Using FLEUR and PBEsol, we calculated the densities of states near the Fermi level for 12 crystals that contain titanium, and the table shows the results. These calculations start from structures that had already been relaxed with another method, r2SCAN. The mean atomic mass is simply worked out from the formula, not calculated like the other properties.

```
crystal     structure  DOS within 0.2 eV of the Fermi level (states/eV per atom)  mean atomic mass (u)
Zr2Ti2C3N        R-3m                                                       0.24                    41
TiNbSi2Ge2       F222                                                       0.29                    57
Ti4AlInC2       P-6m2                                                       0.32                    45
TiMoSi4          F222                                                       0.35                    43
Ti4InSnC2       P-6m2                                                       0.38                    56
Zr2HfTiN4        P2/m                                                       0.39                    58
TiAl3Ni2       P4/mmm                                                       0.56                    41
TiNbW2C4         Pmm2                                                       0.62                    70
TiTaAl3Co3       R-3m                                                       0.62                    61
Ti3Pd5         P4/mmm                                                       0.70                    84
Ti3Sn            Cmcm                                                       0.95                    66
Ti2Ta            Cmcm                                                       1.31                    92
```

There is a clear tendency here for a higher mean atomic mass to come with a higher density of states near the Fermi level. TiNbSi2Ge2 and TiAl3Ni2 go against this trend. TiNbSi2Ge2 has the higher mean atomic mass (57 u against 41 u), yet its density of states near the Fermi level is lower, at 0.29 states/eV per atom against 0.56 states/eV per atom. No crystal in the table exceeds the density of states near the Fermi level of Ti2Ta, at 1.31 states/eV per atom, and none falls below that of Zr2Ti2C3N, at 0.24 states/eV per atom.